We list below the formation energy, volume per atom, density of states near the Fermi level and density of 7 crystals of space group P-6m2. None of these numbers is measured: all come from r2SCAN+rVV10 calculations run in VASP 6.6.1.

```
crystal   formation energy (eV/atom)  volume per atom (Å³)  DOS within 0.2 eV of the Fermi level (states/eV per atom)  density (g/cm³)
TaSnSe4                      -0.5030                 23.92                                                      0.482            7.121
VMoP2I2                      -0.1014                 24.60                                                      0.389            5.205
HfTeS                        -1.1671                 26.04                                                      0.353            7.188
HgSnTeSe                     -0.0599                 32.26                                                      0.314            6.768
HgSnSe2                      -0.1074                 34.94                                                      0.186            5.671
Al2IN                        -0.3438                 20.65                                                      0.155            3.917
TiSiC2                        0.1764                 11.47                                                      0.090            3.619
```

If we compare two crystals, the one with the higher density will in most cases also have the higher density of states near the Fermi level. One exception: HgSnTeSe has a higher density than VMoP2I2 (6.768 g/cm³ against 5.205 g/cm³), while its density of states near the Fermi level is lower (0.314 states/eV per atom against 0.389 states/eV per atom).